Crystals that contain rhodium: calculated density, maximum zone-centre phonon frequency without LO shift, formation energy and minimum optical phonon frequency

For 6 crystals that contain rhodium I computed density, maximum zone-centre phonon frequency without LO shift, formation energy and minimum optical phonon frequency at the PET-OMat-S level in UPET. The table gives the values.

\begin{tabular}{lrrrrr}
\hline
crystal & structure & density (g/cm³) & max. phonon at Γ, no LO shift (cm⁻¹) & formation energy (eV/atom) & min. optical phonon at Γ (cm⁻¹) \\
\hline
CoRhRu & I4mm & 11.3 & 252 & 0.1006 & 149.32 \\
MnCoRhGe & F-43m & 9.2 & 245 & -0.3185 & 188.48 \\
CoRh & P3m1 & 10.6 & 267 & 0.0595 & 90.12 \\
LiAl2Rh & Heusler & 5.0 & 437 & -0.7045 & 200.27 \\
TiRh3 & Cu3Au type & 10.4 & 212 & -0.6320 & 161.47 \\
AlCuRh & P3m1 & 7.8 & 355 & -0.2897 & 93.08 \\
\hline
\end{tabular}

I find the highest density for CoRhRu (11.3 g/cm³) and the lowest for LiAl2Rh (5.0 g/cm³). Crystals with a higher formation energy mostly have a higher density as well. AlCuRh and TiRh3 are an exception. AlCuRh has the higher formation energy (-0.2897 eV/atom against -0.6320 eV/atom). Yet its density is lower, at 7.8 g/cm³ against 10.4 g/cm³. Averaged over the 3 crystals that contain cobalt, the density is 10.4 g/cm³, against 7.7 g/cm³ for the remaining ones.